# Minimum direct gaps for a set of crystals of space group P3m1 that contain sulfur

The following table collects the calculated minimum direct gaps of 8 crystals of space group P3m1 that contain sulfur. The calculations were carried out in GPAW at the revPBE level. Before these calculations, the structures were relaxed with PBEsol. No calculation enters the mean atomic mass, which is given by the formula of each crystal.

| crystal | minimum direct gap (eV) | mean atomic mass (u) |
|---|---|---|
| MgZnHgS3 | 1.05 | 64.41 |
| ZnHgS2 | 0.66 | 82.52 |
| MgZn2S3 | 2.48 | 41.87 |
| Mg3TeSeS | 1.59 | 51.92 |
| CdZnS2 | 1.51 | 60.48 |
| MgZn2HgS4 | 1.22 | 60.49 |
| MgZn2CdS4 | 1.83 | 49.46 |
| Zn4SeS3 | 1.79 | 54.58 |

- Of all crystals listed, MgZn2S3 has the largest minimum direct gap (2.48 eV) and ZnHgS2 the smallest (0.66 eV).
- A higher mean atomic mass goes, as a rule, with a smaller minimum direct gap.
- An exception is Zn4SeS3 compared with Mg3TeSeS. Although Zn4SeS3 has the higher mean atomic mass, 54.58 u against 51.92 u, its minimum direct gap of 1.79 eV is larger than the 1.59 eV of Mg3TeSeS.
- Averaged over the 3 crystals that contain mercury, the minimum direct gap is 0.98 eV, compared with 1.84 eV for the others.